The following table reports calculated maximum zone-centre phonon frequency without LO shift and volume per atom for 16 crystals of three elements. The calculations were made with revPBE, and GPAW 26.7.0 was used throughout.

```
crystal	max. phonon at Γ, no LO shift (cm⁻¹)	volume per atom (Å³)
MgBe2P2 (P-3m1)	511.4	14.6
MgBe2As2 (P-3m1)	465.2	16.5
Hf2ZnSi (P4/mmm)	262.8	18.2
NaNbS2 (P6_3/mmc)	400.1	18.4
HfNiSn (half-Heusler)	217.6	19.4
ZrNiSn (half-Heusler)	217.8	19.6
CaGa2P2 (P6_3/mmc)	315.8	22.2
Al3As2P (Imm2)	403.2	23.0
Mg4GeSn (P4/mmm)	293.4	24.7
Zn2TeSe (P3m1)	192.0	27.2
InCuTe2 (P-4m2)	164.4	32.0
LiInTe2 (P-4m2)	294.4	35.0
AlBiSb2 (P-4m2)	269.1	37.6
CsHgSb (P6_3/mmc)	101.5	44.5
TlPbI3 (cubic perovskite)	50.0	53.8
RbPbI3 (cubic perovskite)	44.9	54.7
```

The maximum zone-centre phonon frequency without LO shift generally decreases as the volume per atom increases. Where the volume per atom is larger, the maximum zone-centre phonon frequency without LO shift is for the most part lower. The tendency does not hold for Al3As2P and Hf2ZnSi. With a volume per atom of 23.0 Å³, Al3As2P lies above Hf2ZnSi at 18.2 Å³, yet the maximum zone-centre phonon frequency without LO shift of Al3As2P is higher, with 403.2 cm⁻¹ against 262.8 cm⁻¹. Another departure concerns LiInTe2 and HfNiSn. Although LiInTe2 possesses the larger volume per atom of the two, 35.0 Å³ as opposed to 19.4 Å³, its maximum zone-centre phonon frequency without LO shift of 294.4 cm⁻¹ is higher than that of HfNiSn, which is 217.6 cm⁻¹. The highest maximum zone-centre phonon frequency without LO shift in the table belongs to MgBe2P2 (511.4 cm⁻¹). The lowest is that of RbPbI3 (44.9 cm⁻¹).